The table lists the mean nearest-neighbour distance, birefringence and refractive index of 6 crystals that contain sulfur, calculated with PBE in VASP. The column for mean atomic mass reflects only the formula of each crystal, not any calculated property.

```
crystal     structure  mean nearest-neighbour distance (Å)  birefringence, extraordinary less ordinary index  mean atomic mass (u)  long-wavelength refractive index
Sc2CdS4           I-4                                2.471                                            0.0214                 47.22                             2.268
Li4SeS         P4/mmm                                2.515                                            0.0000                 23.13                             2.030
CdS         rock salt                                2.750                                            0.0000                 72.23                             3.023
Mg4Al6SO12      I-43m                                1.845                                            0.0000                 21.01                             1.664
Lu2SO2          P-3m1                                2.351                                           -0.0156                 82.80                             2.247
LaLuSO2          P3m1                                2.240                                           -0.1514                 75.59                             2.042
```

The refractive index and the mean nearest-neighbour distance tend to rise together in this table. Take Lu2SO2 and Li4SeS. The refractive index of Lu2SO2 is higher, 2.247 against 2.030, but its mean nearest-neighbour distance, 2.351 Å, is smaller than that of Li4SeS, 2.515 Å. The 3 crystals that contain oxygen have a mean refractive index of 1.984. For the others, the mean is 2.440.